**Crystals of four elements, calculated mean nearest-neighbour distance and band gap**

For 15 crystals of four elements, the mean nearest-neighbour distance and band gap were computed at the LDA+U level in SIESTA 5.4.2 and are listed here.

```
crystal     structure  mean nearest-neighbour distance (Å)  band gap (eV)
SrTi2SnO6      P4/mmm                               2.1010          1.792
ScAlCu2O4       P-3m1                               1.8675          2.242
MgTaVO6            Cm                               1.8160          2.573
Li8GeSnO8        Amm2                               1.8736          3.216
Li8SnPbO8        Amm2                               1.9318          1.774
Ca3Ti2SnO9       Cmmm                               2.0523          2.855
CaCdC2O6          R-3                               1.4928          3.729
Sr2HfSnO6        I4/m                               2.1464          4.189
ZrTiPb2O6         R3m                               2.0850          2.660
HfGeSn2O8        Cmm2                               1.9706          1.599
HfMn2SnO6          R3                               2.0438          2.066
TiGeSn2O8         P-1                               1.9388          1.998
Sr4TiSnO8        C2/m                               2.0948          3.622
Sr3Ti2SnO9       Cmmm                               2.0984          2.796
Ba2HfTiO6       Fm-3m                               2.1600          2.602
```

We found no clear connection between the mean nearest-neighbour distance and the band gap of these crystals.